## Crystals of space group P-43m compared by longitudinal speed of sound and shear modulus

The table below lists the longitudinal speed of sound and shear modulus of 8 crystals of space group P-43m, all calculated with PBEsol+D3(BJ) in SIESTA 5.4.2.

| crystal | longitudinal speed of sound (km/s) | shear modulus (GPa) |
|---|---|---|
| In3BP4 | 5.426 | 40.8 |
| GaIn3P4 | 5.078 | 35.6 |
| Zn4SeS3 | 5.238 | 33.5 |
| Zn4Te3Se | 3.874 | 22.4 |
| Mg3CdS4 | 5.335 | 15.8 |
| MgCd3S4 | 4.386 | 14.8 |
| Na5Li3Te4 | 3.504 | 11.8 |
| Cs4SeS4 | 2.838 | 8.4 |

If you sort the crystals by shear modulus, the longitudinal speed of sound generally climbs along with it, if not at every single step. GaIn3P4 goes against this: its shear modulus is higher than that of Mg3CdS4 (35.6 GPa against 15.8 GPa), yet its longitudinal speed of sound is lower (5.078 km/s against 5.335 km/s).